## Calculated volume per atom and refractive index of crystals that contain bromine

The table lists the volume per atom and refractive index of 16 crystals that contain bromine. All values were calculated with PBEsol in Quantum ESPRESSO 7.5.

| crystal | structure | volume per atom (Å³) | long-wavelength refractive index |
|---|---|---|---|
| LiBr | rock salt | 19.803 | 1.888 |
| Na3BrCl2 | Immm | 23.440 | 1.641 |
| CsRbIBr | P4/mmm | 48.543 | 1.655 |
| NaBr | rock salt | 26.071 | 1.714 |
| Li2BrCl | P4/mmm | 18.095 | 1.819 |
| Na4BrCl3 | Pm-3m | 23.161 | 1.630 |
| K2PtBr6 | P4/mnc | 29.402 | 2.173 |
| K2HBrO | P2_1/m | 22.130 | 1.609 |
| LaBrCl2 | Pm | 27.200 | 2.040 |
| Cs2NaLaBr4Cl2 | I4/mmm | 36.083 | 1.730 |
| Cs4I3Br | Im-3m | 43.996 | 1.850 |
| Li4BrCl3 | Pm-3m | 17.185 | 1.785 |
| CsBrF6 | R-3 | 18.273 | 1.549 |
| CsBr | CsCl type | 37.964 | 1.788 |
| Cs2AgSbBr6 | Fm-3m | 33.968 | 2.471 |
| CsK3Br4 | Pm-3m | 38.500 | 1.621 |

Knowing the volume per atom of a crystal here says little about its refractive index. 7 crystals in the table contain caesium. Their mean volume per atom is 36.761 Å³. The mean for the other crystals is 22.943 Å³. CsRbIBr has the largest volume per atom in the table, at 48.543 Å³. Li4BrCl3 has the smallest, at 17.185 Å³.